**Density, volume per atom and lattice parameter b of crystals of space group F222 that contain aluminium**

This section reports calculated values of the density, volume per atom and lattice parameter b for 6 crystals of space group F222 that contain aluminium. All calculations were carried out in UPET at the PET-OMat-S level.

```
crystal	density (g/cm³)	volume per atom (Å³)	b (Å)
VAlAg4O6	6.68	12.5	8.329
TiTaAl4	5.61	16.6	8.320
TiAl4W	5.91	15.9	8.301
TiAl4Mo	4.37	15.9	8.292
TiNbAl4	4.12	16.7	8.283
AlIn2Sb2As	6.31	25.2	7.947
```

Of all crystals listed, AlIn2Sb2As shows the largest volume per atom (25.2 Å³). At the other end of the range stands VAlAg4O6, with 12.5 Å³. In general, the lattice parameter b is smaller where the volume per atom is larger. The trend does not hold for all pairs. The volume per atom of TiTaAl4 is larger than that of TiAl4Mo (16.6 Å³ against 15.9 Å³), but its lattice parameter b is larger (8.320 Å against 8.292 Å).